We run UPET with PET-OMat-S on 10 mercury vacancies and report their calculated maximum shift of a host atom and outward shift of the neighbours in the table.

```
crystal     crystal structure                                               defect  max. shift of a host atom (Å)  mean outward shift of neighbours (Å)
Mg3HgSeS3                  Pm                         Hg vacancy, cell of 31 atoms                           0.86                                 -0.37
Hg4GeSnSe8                 C2           Hg vacancy (site 3 of 3), cell of 27 atoms                           1.22                                 -0.33
Mg2CdHgTe4                 Cm                         Hg vacancy, cell of 31 atoms                           0.25                                 -0.21
ZnHgS2                   P3m1           Hg vacancy (site 3 of 3), cell of 35 atoms                           0.22                                 -0.18
CdHgS2                     Cm           Hg vacancy (site 2 of 3), cell of 35 atoms                           0.17                                 -0.14
CdHgTeSe                  R3m                         Hg vacancy, cell of 27 atoms                           0.28                                 -0.13
Cd3HgSeS3                P3m1                         Hg vacancy, cell of 31 atoms                           0.24                                 -0.13
Hg2SeS                   P3m1  Hg vacancy (next to 3 S and 1 Se), cell of 35 atoms                           0.26                                 -0.11
MgHgS2                    R3m                         Hg vacancy, cell of 27 atoms                           0.16                                 -0.08
Mg6HgSn                P4/mmm                         Hg vacancy, cell of 31 atoms                           0.06                                  0.01
```

- Crystals with a larger maximum shift of a host atom mostly have a smaller outward shift of the neighbours.
- One exception involves the Hg vacancy in Hg2SeS and the Hg vacancy in ZnHgS2. The maximum shift of a host atom of the Hg vacancy in Hg2SeS is larger (0.26 Å against 0.22 Å), but its outward shift of the neighbours is larger (-0.11 Å against -0.18 Å).
- For the 5 crystals that contain selenium, the mean maximum shift of a host atom is 0.57 Å, while the remaining crystals average 0.17 Å.
- Of all entries, the Hg vacancy in Hg4GeSnSe8 has the largest maximum shift of a host atom, at 1.22 Å, and the Hg vacancy in Mg6HgSn has the smallest, at 0.06 Å.